# Mean nearest-neighbour distance and minimum direct gap in a set of crystals that contain silicon

Using PBEsol in VASP, the mean nearest-neighbour distance and minimum direct gap were calculated for 10 crystals that contain silicon, and these values make up the table below.

| crystal | mean nearest-neighbour distance (Å) | minimum direct gap (eV) |
|---|---|---|
| Hf4Ti2SiGeO16 (P-4m2) | 1.8018 | 3.85 |
| BaSi2PbO6 (Amm2) | 1.8334 | 3.34 |
| HfSiGeSnO8 (I-4m2) | 1.7615 | 2.90 |
| SiGeO4 (I4_1/amd) | 1.6734 | 2.14 |
| CdSiO3 (C2/m) | 1.8163 | 1.71 |
| Zr2SiGeO8 (Pmm2) | 1.9106 | 1.69 |
| TiSi6C7 (R3m) | 1.8971 | 1.41 |
| InSiP (R3m) | 2.4170 | 0.78 |
| SiGe5 (P3m1) | 2.4238 | 0.32 |
| Si7Sn (Pmm2) | 2.3784 | 0.28 |

The two ends of the range of mean nearest-neighbour distance are SiGe5, with the largest mean nearest-neighbour distance of 2.4238 Å, and SiGeO4, with the smallest mean nearest-neighbour distance of 1.6734 Å. There is a tendency in the table for a larger minimum direct gap to go together with a smaller mean nearest-neighbour distance, even if not every crystal fits it. Hf4Ti2SiGeO16 does not follow this trend, however: its minimum direct gap is larger than that of SiGeO4 (3.85 eV against 2.14 eV), yet its mean nearest-neighbour distance, 1.8018 Å, is larger than the 1.6734 Å of SiGeO4.